Listed below are the volume per atom, minimum direct gap, formation energy and density of 8 crystals of space group P4/mmm, as calculated with r2SCAN in GPAW.

| crystal | volume per atom (Å³) | minimum direct gap (eV) | formation energy (eV/atom) | density (g/cm³) |
|---|---|---|---|---|
| Cs2PdBr4 | 42.94 | 1.7 | −1.503 | 3.8 |
| CsPbBr2Cl | 40.05 | 2.0 | −1.651 | 4.4 |
| CsPbBrCl2 | 38.22 | 2.1 | −1.707 | 4.3 |
| CsSnBrCl2 | 36.26 | 0.7 | −1.573 | 3.7 |
| Pb4Se3S | 28.70 | 0.6 | −0.668 | 7.9 |
| CsZn4P3 | 21.37 | 0.4 | −0.423 | 4.7 |
| Mg3ZnSe4 | 20.11 | 1.3 | −1.221 | 4.7 |
| Mg5CdO6 | 10.17 | 3.7 | −2.604 | 4.5 |

Looking at the formation energy column, the values range from −2.604 eV/atom for Mg5CdO6 up to −0.423 eV/atom for CsZn4P3. In most cases, the crystal with the higher formation energy has the smaller minimum direct gap. An exception: Cs2PdBr4 has a formation energy of −1.503 eV/atom and CsSnBrCl2 one of −1.573 eV/atom, so the formation energy of Cs2PdBr4 is higher. Even so, the minimum direct gap of Cs2PdBr4 (1.7 eV) is larger than that of CsSnBrCl2 (0.7 eV).